# Densities of states near the Fermi level computed for crystals of space group Amm2 that contain silicon

Table 1 gives calculated values of densities of states near the Fermi level for 16 crystals of space group Amm2 that contain silicon. The calculations used PBEsol and were run in CP2K 2026.2. All calculations start from structures that had been relaxed with r2SCAN. The column of mean atomic masses is derived from the formulas, not from the calculations.

```
crystal      DOS within 0.2 eV of the Fermi level (states/eV per atom)  mean atomic mass (u)
TiCoSi4                                                           0.56                 36.52
V2Si3Ge                                                           0.42                 43.13
Pd5PtSi3                                                          0.21                 90.16
Pd2Ir3RuSi3                                                       0.74                108.31
PdPt5SiGe2                                                        0.23                139.46
ZrTiSi4                                                           0.23                 41.91
W2Si3Ge                                                           0.12                 87.43
TiNbSi4                                                           0.43                 42.19
TiTaSi4                                                           0.44                 56.86
Y2Re4SiGeC2                                                       0.48                104.74
Zr2Ru3MoSi3                                                       0.58                 73.98
Mo2Si3Ge                                                          0.10                 58.13
Ta2Si3Ge                                                          0.28                 86.46
Pd2Pt3RuSi3                                                       0.46                109.27
Ni3Pd2RuSi3                                                       0.47                 63.80
WMoSi2Ge2                                                         0.14                 80.20
```

Across the table, the density of states near the Fermi level is highest for Pd2Ir3RuSi3 and lowest for Mo2Si3Ge. The two values are 0.74 states/eV per atom and 0.10 states/eV per atom. No systematic trend links the density of states near the Fermi level to the mean atomic mass in this set. Crystals that contain ruthenium number 4 in this table. Their mean density of states near the Fermi level is 0.56 states/eV per atom, compared with 0.30 states/eV per atom for the others.